Distance to the site's neighbours and gap between filled and empty levels for point defects in crystals that contain oxygen

Calculated values of distance to the site's neighbours and gap between filled and empty levels follow for 10 point defects in crystals that contain oxygen. Method: PBEsol. Program: unnamed code.

| crystal | crystal structure | defect | mean distance to neighbours (Å) | gap between filled and empty levels (eV) |
|---|---|---|---|---|
| Si3GeO8 | Immm | Ga-doped, cell of 48 atoms | 1.9170 | 0.000 |
| MgCoGeO4 | Imma | Sn-doped, cell of 28 atoms | 2.0716 | 0.453 |
| Sr3SiO | Pnma | 12.5% P | 2.7796 | 0.000 |
| Sr2LaRuO6 | R-3 | Hf-doped, cell of 40 atoms | 2.0952 | 0.000 |
| SrTiO3 | Amm2 | Bi-doped, cell of 30 atoms | 2.1480 | 0.000 |
| Sr2SnO4 | Cmce | S-doped, cell of 28 atoms | 2.4602 | 2.076 |
| Zr2HfGeO8 | Pm | Nb-doped, cell of 24 atoms | 1.9767 | 0.026 |
| SrO2 | Cmcm | 12.5% Ba | 2.6209 | 2.559 |
| HfSnO4 | P-42_1m | In-doped, cell of 24 atoms | 2.1507 | 0.000 |
| Pb3O4 | Pbam | Sn-doped, cell of 28 atoms | 2.1155 | 0.881 |

The distance to the site's neighbours and the gap between filled and empty levels appear unrelated across this table.